## Summary of density, Poisson's ratio, lattice parameter a and bulk modulus for crystals of the CsCl type

The following table gives density, Poisson's ratio, lattice parameter a and bulk modulus for 12 crystals of the CsCl type. These are calculated values, obtained with SIESTA 5.4.2 at the PBE level.

```
crystal  density (g/cm³)  Poisson's ratio   a (Å)  bulk modulus (GPa)
AlCo                6.12            0.246  2.8564                 179
AlRu                7.82            0.272  3.0076                 205
AlRh                7.92            0.292  3.0090                 194
AlIr               13.23            0.323  3.0186                 237
TiCu                6.35            0.338  3.0767                 135
LiAu               11.25            0.333  3.1110                  69
NbW                13.46            0.352  3.2442                 239
TaNb               12.45            0.379  3.3180                 188
HfPt               16.76            0.415  3.3323                 186
RbF                 4.28            0.288  3.4348                  42
RbAu                6.54            0.207  4.1542                  10
CsAu                6.74            0.230  4.3309                  12
```

Crystals whose Poisson's ratio is higher mostly show a higher density as well. TiCu and AlRu are an exception: the Poisson's ratio of TiCu is higher (0.338 against 0.272), but its density of 6.35 g/cm³ is lower than that of AlRu (7.82 g/cm³). Another exception concerns RbF and RbAu. Although RbF has the higher Poisson's ratio of the two, 0.288 as opposed to 0.207, its density of 4.28 g/cm³ is lower than the 6.54 g/cm³ found for RbAu. In the series AlCo 0.246, AlRh 0.292, AlIr 0.323, one element is replaced by the next one down its group, and the Poisson's ratio increases every time.